# Bulk modulus, mean nearest-neighbour distance and shear modulus of crystals of space group Cmmm

For 14 crystals of space group Cmmm, the table gives bulk modulus, mean nearest-neighbour distance and shear modulus. The values come from PET-OMat-S calculations run in UPET. Unlike the other columns, the mean atomic mass needs no calculation beyond the formula.

```
crystal      bulk modulus (GPa)  mean nearest-neighbour distance (Å)  mean atomic mass (u)  shear modulus (GPa)
Co2NiRu3                    234                               2.5675                    80               124.59
Pd2Ir                       204                               2.7191                   135                82.38
TiNb2Co9                    203                               2.5372                    64               106.46
TiW2MoSi8                   192                               2.6237                    61               145.84
CoNiPdPt                    180                               2.5606                   105                69.66
AlMo                        173                               2.6997                    61                74.04
NbWSi2Ge2                   169                               2.6978                    80               125.39
Al3FeNi4                    162                               2.4785                    46                55.78
Mn3Co2PtGe6                 146                               2.4913                    76                74.26
TiVSi2                      145                               2.5287                    39                59.07
LaEuAl8                      64                               2.7558                    51                26.78
Ca2NiH4                      42                               1.8475                    20                27.34
MgIn2Sn                      41                               3.2268                    93                 8.42
Li2MnCl4                     24                               2.5523                    30                12.24
```

On the whole, shear modulus follows bulk modulus: where the bulk modulus is higher, the shear modulus tends to be higher. Compare Pd2Ir with NbWSi2Ge2. Pd2Ir has the higher bulk modulus, 204 GPa against 169 GPa, and still its shear modulus of 82.38 GPa is lower than the 125.39 GPa of NbWSi2Ge2. The highest bulk modulus in the table belongs to Co2NiRu3, at 234 GPa, and the lowest to Li2MnCl4, at 24 GPa.